This table contains 14 crystals that contain oxygen. For each, the transverse speed of sound, heat capacity at 300 K and entropy at 298 K were calculated with PET-OMAD-S in UPET 0.3.1.

```
crystal,transverse speed of sound (km/s),isobaric heat capacity at 300 K (J/(K·mol of atoms)),entropy at 298 K (J/(K·mol of atoms))
AlHO2 (Pmn2_1),6.55,12.96,8.3
ZrCO4 (I4_1/amd),4.84,15.03,11.7
VAlO4 (Cmcm),4.88,17.21,14.1
GeO2 (I-42d),2.36,17.80,19.6
InAsO4 (I4_1/a),2.81,18.76,18.7
ZrTiO4 (I4_1/amd),3.45,18.86,19.0
HfGeO4 (I4_1md),3.49,18.88,18.7
LiTaO3 (R3c),3.46,19.33,18.5
MgZnO2 (Cm),3.10,19.36,19.2
LiRhO2 (R-3m),2.76,19.78,17.5
Ba2ZrTiO6 (Fm-3m),3.98,21.20,23.9
Zn4TeO3 (P-43m),2.00,22.20,29.1
Zn2SeO (P-4m2),2.26,22.49,30.8
Sr3SnO (Pm-3m),2.68,24.41,39.5
```

The heat capacity at 300 K is highest for Sr3SnO, at 24.41 J/(K·mol of atoms), and lowest for AlHO2, at 12.96 J/(K·mol of atoms). The heat capacity at 300 K and the entropy at 298 K tend to rise together: where the heat capacity at 300 K is higher, the entropy at 298 K is mostly higher as well. Compared with GeO2, LiRhO2 has a higher heat capacity at 300 K (19.78 J/(K·mol of atoms) against 17.80 J/(K·mol of atoms)) but an entropy at 298 K that is lower (17.5 J/(K·mol of atoms) against 19.6 J/(K·mol of atoms)). This pair runs against the tendency. For the 3 crystals that contain zinc, the mean heat capacity at 300 K is 21.35 J/(K·mol of atoms). The remaining entries average 18.57 J/(K·mol of atoms).